Computed density and mean nearest-neighbour distance of crystals that contain gallium

Here we have 18 crystals that contain gallium, and the table gives their density and mean nearest-neighbour distance as we calculate them with SevenNet-l3i5 in SevenNet. We work out the mean atomic mass from the formula, so it isn't a result of the calculations.

```
crystal    structure  mean atomic mass (u)  density (g/cm³)  mean nearest-neighbour distance (Å)
GaInBi2         P3m1                150.63            6.834                               2.8437
GaIn2As3        Imm2                 87.35            5.247                               2.5585
Ga3Te2S        P-3m1                 82.74            5.755                               2.7815
GaIn2SbN2       P3m1                 74.86            6.461                               2.2277
Y3GaC          Pm-3m                 69.69            5.005                               2.6375
MgGa6Co6      P6/mmm                 61.25            7.642                               2.4994
Al5GaAs6        P3m1                 54.51            3.835                               2.4793
Ga6Si2B        P-62m                 53.92            5.455                               2.5768
LaYGa2O6         R32                 46.33            6.517                               2.0612
Y3GaCu4O8       C2/m                 44.91            5.117                               1.9283
Al3Ga2          C2/m                 44.08            4.212                               2.8032
GaAs3N4         P3m1                 43.81            4.702                               1.9584
GaAlP2           R3m                 39.66            3.170                               2.3751
Ga3AlN4           Cm                 36.52            5.298                               1.9354
ScGaN2        P4/mmm                 35.67            5.461                               2.2130
ScGaO3      P6_3/mmc                 32.54            4.762                               1.9896
GaB2PN2         P3m1                 25.06            4.427                               1.7017
GaH3NF3         Aem2                 17.97            3.139                               1.4723
```

Mean nearest-neighbour distance and mean atomic mass tend to move together here: a larger mean nearest-neighbour distance usually comes with a higher mean atomic mass. Al3Ga2 breaks this: its mean nearest-neighbour distance is 2.8032 Å against 2.2277 Å for GaIn2SbN2, so it has the larger mean nearest-neighbour distance, yet its mean atomic mass of 44.08 u is lower than the 74.86 u of GaIn2SbN2. The same thing happens with ScGaN2 and Y3GaCu4O8. Going from Y3GaCu4O8 to ScGaN2, the mean nearest-neighbour distance rises from 1.9283 Å to 2.2130 Å, and still the mean atomic mass of ScGaN2, at 35.67 u, is lower than the 44.91 u of Y3GaCu4O8.